This data set lists the band gap and volume per atom of 6 crystals of space group Pm that contain selenium, all calculated with PBEsol in VASP.

```
crystal      band gap (eV)  volume per atom (Å³)
TaNbW2Se8              0.0                  20.1
ZrHfTi2Se8             0.2                  21.1
Zn3CdSe4               0.9                  23.8
TaWTe3Se               0.0                  24.1
Sn2Pb6TeSe7            0.0                  28.5
Hg2Pb2TeSe3            0.5                  31.1
```

The volume per atom hardly separates Zn3CdSe4 (23.8 Å³) from TaWTe3Se (24.1 Å³), whereas the band gap does: 0.9 eV for Zn3CdSe4 and 0.0 eV for TaWTe3Se. Knowing the volume per atom of a crystal in this set does not tell you much about its band gap.

Measured band gaps are usually larger than those calculated with PBEsol.